Change in volume per atom and distance to the site's neighbours in point defects in crystals that contain silicon

The change in volume per atom and distance to the site's neighbours shown here were calculated for 7 point defects in crystals that contain silicon with GPAW 26.7.0 at the SCAN level.

\begin{tabular}{lrrrr}
\hline
crystal & crystal structure & defect & change in volume (\%) & mean distance to neighbours (Å) \\
\hline
BaSi2 & CdI2 type & 16.7\% Na & -1.6 & 3.26 \\
Ta2NbSi6 & C222 & 16.7\% Al & 2.0 & 2.86 \\
ZrHf2TiSi4 & Pm & 25\% Y, +4.5\% biaxial strain in the (001) plane & 2.3 & 2.82 \\
SiGe5 & P3m1 & 10\% Ga & 0.1 & 2.47 \\
Co3NiSi8 & Pm-3m & Cu-doped, cell of 24 atoms & 1.2 & 2.38 \\
SiC & P6\_3mc & 25\% As & 17.9 & 2.33 \\
SiGe & zinc blende & B-doped, cell of 32 atoms & -2.6 & 2.13 \\
\hline
\end{tabular}

Across these crystals, the distance to the site's neighbours varies without a clear dependence on the change in volume per atom.